Work function and density of states near the Fermi level computed for films that contain nickel

Listed below are the work function and density of states near the Fermi level of 14 films that contain nickel. All values were calculated with PBEsol using CP2K.

```
crystal         crystal structure                    film  work function (eV)  DOS within 0.2 eV of the Fermi level (states/eV per atom)
NiPtSiGe(100)              Pmn2_1                   3.5 Å                 4.6                                                       0.67
BaNi2AsP(100)                I4mm                   4.0 Å                 4.5                                                       0.47
TlNi2Se2(101)              I4/mmm                   7.3 Å                 4.8                                                       1.00
Al3NiCu(11-20)               P3m1                   4.1 Å                 4.7                                                       0.47
Ni3PdSi4(001)                   –  9 Å, Pd at the surface                 4.8                                                       0.31
NiCu(10-10)                  R-3m                   5.0 Å                 4.9                                                       1.32
NiSi(001)                       –  8 Å, Ni at the surface                 4.5                                                       0.45
NiPdSi(010)                  Amm2                  11.2 Å                 4.9                                                       0.35
TaNi2(001)                 I4/mmm                   7.8 Å                 5.0                                                       0.87
Ni3Sn4(001)                  C2/m                  10.0 Å                 4.4                                                       0.57
CoNi2Si3(001)                   –  8 Å, Co at the surface                 4.6                                                       0.43
In3Ni2(0001)                P-3m1                   5.3 Å                 4.5                                                       0.67
FeNiB(110)                   Fmmm                   5.3 Å                 4.6                                                       0.71
NiAg2Sn(100)               Pmn2_1                   9.1 Å                 4.6                                                       0.53
```

For these crystals, the density of states near the Fermi level shows no clear dependence on the work function. Crystals that contain silicon, 5 in number, have a mean density of states near the Fermi level of 0.44 states/eV per atom. For the others the mean is 0.73 states/eV per atom. The highest density of states near the Fermi level in the table is found for NiCu(10-10) (1.32 states/eV per atom), the lowest for Ni3PdSi4(001) (0.31 states/eV per atom).